For 13 films that contain germanium I computed the surface energy and density of states near the Fermi level with PBEsol in VASP. The table gives the results.

```
crystal            crystal structure    film  surface energy (J/m²)  DOS within 0.2 eV of the Fermi level (states/eV per atom)
ScNbSiGe(010)                 Pmc2_1  15.5 Å                    2.3                                                      0.576
WSiGe(001)                      Cmcm  11.5 Å                    2.2                                                      0.632
W3Si4Ge2(100)                   Fmm2   4.6 Å                    2.2                                                      0.645
TiVNiGe(100)                  Pmn2_1   6.3 Å                    2.0                                                      1.118
Ni2Ge(010)                      Pnma   7.6 Å                    1.8                                                      0.631
TiGe2(001)                      Fddd   6.6 Å                    1.8                                                      1.036
Pd2Ge(10-10)                   P-62m  11.6 Å                    1.5                                                      0.293
Ni3Ge2(11-20)                  P-6m2   7.7 Å                    1.5                                                      0.603
CoNiSi2Ge2(11-20)                R3m   3.9 Å                    1.4                                                      0.556
YAl2Ge2(11-20)                 P-3m1   4.2 Å                    1.1                                                      0.468
BeGeAs2(11-20)                   R3m   5.7 Å                    0.9                                                      0.278
AuGe2(311)                  fluorite   5.6 Å                    0.7                                                      0.387
PtGe4(101)                    P4/nbm   7.6 Å                    0.7                                                      0.300
```

At the top of the range in density of states near the Fermi level is TiVNiGe(100) with 1.118 states/eV per atom, at the bottom BeGeAs2(11-20) with 0.278 states/eV per atom. In general, where the density of states near the Fermi level is higher, the surface energy tends to be higher too. This does not hold for TiGe2(001) and ScNbSiGe(010). With 1.036 states/eV per atom against 0.576 states/eV per atom, TiGe2(001) has the higher density of states near the Fermi level, yet its surface energy is lower: 1.8 J/m² against 2.3 J/m².